Listed are 14 crystals that contain tellurium with their elastic constant C33, mean nearest-neighbour distance and minimum optical phonon frequency, all computed at the PET-OMat-S level in UPET 0.3.1.

```
crystal      structure  C33 (GPa)  mean nearest-neighbour distance (Å)  min. optical phonon at Γ (cm⁻¹)
ZnBeTeSe          P3m1      123.9                               2.3594                             58.5
Zn3Cd2Te2S3        R3m       95.7                               2.5176                             28.5
Al4CdAs4Te         R3m      122.7                               2.5240                             29.6
Zn2HgTe2S         P3m1       87.7                               2.5655                             23.0
Mg2ZnTe2S         P3m1       80.3                               2.6074                             32.8
ZnCuAgSiTe4        I-4       63.8                               2.6235                             42.0
Cd5Te2S3           R3m       75.4                               2.6258                             21.6
ZnAg2SiTe4         I-4       50.3                               2.6433                             26.8
Mg2Zn5CdTe8        R3m       74.9                               2.7102                             16.5
ZnCdTe2            R3m       72.6                               2.7275                             33.1
Hg7Te5Se2          R3m       60.9                               2.8093                             14.1
Cd6HgTe7           R3m       58.4                               2.8703                             14.6
CdPbTe2           P3m1       40.2                               2.9463                             16.9
Ge3SnTe4          R-3m       61.8                               3.0321                            −81.4
```

A higher elastic constant C33 tends to go with a smaller mean nearest-neighbour distance. Ge3SnTe4 is an exception: its elastic constant C33 is higher than that of ZnAg2SiTe4 (61.8 GPa against 50.3 GPa), yet its mean nearest-neighbour distance is larger (3.0321 Å against 2.6433 Å). The largest mean nearest-neighbour distance belongs to Ge3SnTe4 (3.0321 Å), the smallest mean nearest-neighbour distance to ZnBeTeSe (2.3594 Å).

A negative phonon frequency in the table represents an imaginary mode, so the structure is unstable in its present form. Not all of these crystals need be makeable. Calculations of this kind do not decide that, and some exist only on paper.